### Table of shear modulus and Poisson's ratio, crystals that contain indium

We calculated shear modulus and Poisson's ratio for 7 crystals that contain indium. The runs used GFN1-xTB in tblite. Results are in the table.

```
crystal	structure	shear modulus (GPa)	Poisson's ratio
AlGa3In2P6	Cm	22	0.3379
Al3GaIn6P10	C2	29	0.3187
AlGa3In6P10	C2	30	0.3130
AlGa2In2AsP4	Cm	32	0.3007
Al2InP3	Imm2	32	0.2997
Al2Ga5InSb2P6	Fmm2	31	0.2987
AlGa4InAs3P3	P1	32	0.2939
```

In most cases, a higher shear modulus goes with a lower Poisson's ratio. Compare AlGa2In2AsP4 and Al2Ga5InSb2P6. Shear modulus: 32 GPa and 31 GPa. Poisson's ratio: 0.3007 and 0.2987. So AlGa2In2AsP4 has the higher shear modulus but the higher Poisson's ratio.